Below you will find 6 crystals of space group P3m1. Their minimum direct gap and effective hole mass were computed with PW91 in Quantum ESPRESSO. All structures used here were first relaxed with PBEsol. The mean atomic mass in the table is not a calculated result. It follows directly from the formula.

```
crystal    mean atomic mass (u)  minimum direct gap (eV)  hole mass (mₑ)
ScBN2                     20.95                      2.0             1.0
YAlN2                     35.98                      2.5             1.9
Y3Sc2GaN6                 42.53                      0.9             0.6
GaInN2                    53.14                      0.4             0.2
MgZnSe2                   61.91                      1.7             0.3
Zn3PbS4                   66.45                      1.3             0.6
```

YAlN2 comes out on top in effective hole mass, at 1.9 mₑ, while GaInN2 sits at the bottom with 0.2 mₑ. If you compare pairs of crystals, the one with the larger minimum direct gap mostly also has the larger effective hole mass. Not every pair follows this. For MgZnSe2 the minimum direct gap is 1.7 eV and the effective hole mass is 0.3 mₑ. For Y3Sc2GaN6 they are 0.9 eV and 0.6 mₑ. So the larger minimum direct gap here comes with the smaller effective hole mass.